# Comparing minimum direct gap, mean nearest-neighbour distance, density and formation energy in crystals that contain sulfur

What the table holds is the minimum direct gap, mean nearest-neighbour distance, density and formation energy of 15 crystals that contain sulfur, and every value comes from a PBEsol calculation run in VASP 6.6.1.

```json
[
  {"crystal": "Cd5Te4S", "structure": "R3m", "minimum direct gap (eV)": 0.3, "mean nearest-neighbour distance (Å)": 2.7227, "density (g/cm³)": 5.7, "formation energy (eV/atom)": -0.3973},
  {"crystal": "Pb4Te3S", "structure": "C2/m", "minimum direct gap (eV)": 0.6, "mean nearest-neighbour distance (Å)": 3.0782, "density (g/cm³)": 8.3, "formation energy (eV/atom)": -0.3999},
  {"crystal": "Zn3Hg3SeS5", "structure": "P3m1", "minimum direct gap (eV)": 0.3, "mean nearest-neighbour distance (Å)": 2.3866, "density (g/cm³)": 6.3, "formation energy (eV/atom)": -0.4451},
  {"crystal": "ZnHgS2", "structure": "Cm", "minimum direct gap (eV)": 0.5, "mean nearest-neighbour distance (Å)": 2.3967, "density (g/cm³)": 6.2, "formation energy (eV/atom)": -0.4642},
  {"crystal": "Pb10SeS9", "structure": "C2/m", "minimum direct gap (eV)": 0.2, "mean nearest-neighbour distance (Å)": 2.9425, "density (g/cm³)": 7.8, "formation energy (eV/atom)": -0.5509},
  {"crystal": "Al2CS", "structure": "I-42d", "minimum direct gap (eV)": 1.6, "mean nearest-neighbour distance (Å)": 2.0596, "density (g/cm³)": 2.7, "formation energy (eV/atom)": -0.5726},
  {"crystal": "TiCu4S4", "structure": "I-42m", "minimum direct gap (eV)": 1.7, "mean nearest-neighbour distance (Å)": 2.2873, "density (g/cm³)": 4.8, "formation energy (eV/atom)": -0.6511},
  {"crystal": "LiIn2AgS4", "structure": "I-4", "minimum direct gap (eV)": 1.2, "mean nearest-neighbour distance (Å)": 2.4449, "density (g/cm³)": 4.2, "formation energy (eV/atom)": -0.6897},
  {"crystal": "FeS2", "structure": "Pa-3", "minimum direct gap (eV)": 0.4, "mean nearest-neighbour distance (Å)": 2.1915, "density (g/cm³)": 5.3, "formation energy (eV/atom)": -0.7111},
  {"crystal": "Mg5HgTe5S", "structure": "Cm", "minimum direct gap (eV)": 1.4, "mean nearest-neighbour distance (Å)": 2.6813, "density (g/cm³)": 4.4, "formation energy (eV/atom)": -0.7797},
  {"crystal": "LiBiS2", "structure": "R-3m", "minimum direct gap (eV)": 1.3, "mean nearest-neighbour distance (Å)": 2.7219, "density (g/cm³)": 5.6, "formation energy (eV/atom)": -0.7831},
  {"crystal": "Na5InSe2S2", "structure": "P2_1", "minimum direct gap (eV)": 1.7, "mean nearest-neighbour distance (Å)": 2.6619, "density (g/cm³)": 3.1, "formation energy (eV/atom)": -0.9933},
  {"crystal": "Mg5PbSe3S3", "structure": "Cm", "minimum direct gap (eV)": 2.5, "mean nearest-neighbour distance (Å)": 2.5004, "density (g/cm³)": 3.5, "formation energy (eV/atom)": -1.1239},
  {"crystal": "BaNa4S2I2", "structure": "P4/mmm", "minimum direct gap (eV)": 1.9, "mean nearest-neighbour distance (Å)": 2.8721, "density (g/cm³)": 3.0, "formation energy (eV/atom)": -1.3204},
  {"crystal": "MgCdS2O8", "structure": "Amm2", "minimum direct gap (eV)": 4.2, "mean nearest-neighbour distance (Å)": 1.5879, "density (g/cm³)": 3.8, "formation energy (eV/atom)": -1.7302}
]
```

If we look down the density column, Pb4Te3S has the highest density, 8.3 g/cm³, while Al2CS has the lowest density, 2.7 g/cm³. Broadly, crystals with a higher density have a smaller minimum direct gap, though not every pair follows this. Not every pair fits. With 3.8 g/cm³, MgCdS2O8 has a higher density than Al2CS (2.7 g/cm³), and still its minimum direct gap of 4.2 eV is larger than that of Al2CS, 1.6 eV. If you put Pb4Te3S next to Cd5Te4S, you see the tendency fail again. The density of Pb4Te3S is higher (8.3 g/cm³ against 5.7 g/cm³), but its minimum direct gap (0.6 eV) is larger than that of Cd5Te4S (0.3 eV).